Each of the 12 crystals of space group R-3 in the table has been treated with PBE in SIESTA 5.4.2, and the lattice parameter c, volume per atom and density of states near the Fermi level given there are the results of these calculations.

| crystal | c (Å) | volume per atom (Å³) | DOS within 0.2 eV of the Fermi level (states/eV per atom) |
|---|---|---|---|
| PdPtF6 | 14.5437 | 13.761 | 1.276 |
| LiPtF6 | 13.7679 | 12.818 | 0.978 |
| LiIrF6 | 13.8336 | 13.017 | 0.805 |
| LiRhF6 | 13.7533 | 12.771 | 0.746 |
| Ti3CN | 14.6610 | 11.690 | 0.743 |
| Zr3CN | 15.9934 | 15.072 | 0.740 |
| Hf3CN | 15.7930 | 14.466 | 0.662 |
| CuSnF6 | 14.1476 | 13.921 | 0.571 |
| CuSnO3 | 14.1424 | 11.947 | 0.510 |
| TiCrO3 | 13.6969 | 10.174 | 0.429 |
| Ba2LaIrO6 | 14.8332 | 16.149 | 0.371 |
| La2AlNiO6 | 13.2174 | 11.449 | 0.284 |

Of the crystals listed, PdPtF6 has the highest density of states near the Fermi level, at 1.276 states/eV per atom, and La2AlNiO6 the lowest, at 0.284 states/eV per atom. Ordering the crystals by density of states near the Fermi level does not bring any clear order into their values of volume per atom.